## Volume per atom, density, band gap and maximum atomic spin moment computed for crystals of space group C2/m that contain oxygen

The table lists 12 crystals of space group C2/m that contain oxygen with their volume per atom, density, band gap and maximum atomic spin moment. Every value comes from my r2SCAN calculations in VASP 6.6.1.

| crystal | volume per atom (Å³) | density (g/cm³) | band gap (eV) | max. spin moment of an atom (μB) |
|---|---|---|---|---|
| CaFeClO2 | 16.37 | 3.32 | 0.82 | 4.1 |
| LiVPO5 | 13.08 | 2.68 | 0.76 | 1.0 |
| Sr2HfRuO6 | 12.87 | 7.11 | 0.00 | 1.5 |
| MnH4Cl2O2 | 12.85 | 2.32 | 3.05 | 4.6 |
| Ca4RhIrO8 | 12.59 | 5.50 | 0.00 | 0.9 |
| In3WMo2O12 | 12.11 | 6.95 | 0.36 | 0.9 |
| CoH4Cl2O2 | 11.98 | 2.55 | 1.52 | 2.7 |
| HfTaRu2O8 | 11.43 | 8.35 | 0.00 | 1.2 |
| HfTi2TaO8 | 11.39 | 7.09 | 0.00 | 0.4 |
| Na2IrO3 | 11.28 | 7.02 | 0.00 | 0.6 |
| HfTi2MoO8 | 11.17 | 6.17 | 0.00 | 1.5 |
| MgVO2 | 9.56 | 4.66 | 1.55 | 2.5 |

I get the largest maximum atomic spin moment for MnH4Cl2O2 (4.6 μB) and the smallest maximum atomic spin moment for HfTi2TaO8 (0.4 μB). As far as I can see, maximum atomic spin moment and band gap tend to rise together here. Sr2HfRuO6 and In3WMo2O12 don't fit the trend. Although Sr2HfRuO6 has the larger maximum atomic spin moment (1.5 μB versus 0.9 μB), its band gap is smaller: 0.00 eV against 0.36 eV. The same happens with HfTi2MoO8 and LiVPO5. The maximum atomic spin moment is 1.5 μB for HfTi2MoO8 and 1.0 μB for LiVPO5, so the maximum atomic spin moment of HfTi2MoO8 is larger, and still the band gap of HfTi2MoO8 (0.00 eV) is smaller than that of LiVPO5 (0.76 eV). Split by whether they contain chlorine, the crystals give mean maximum atomic spin moments of 3.8 μB (those 3) and 1.2 μB (the rest).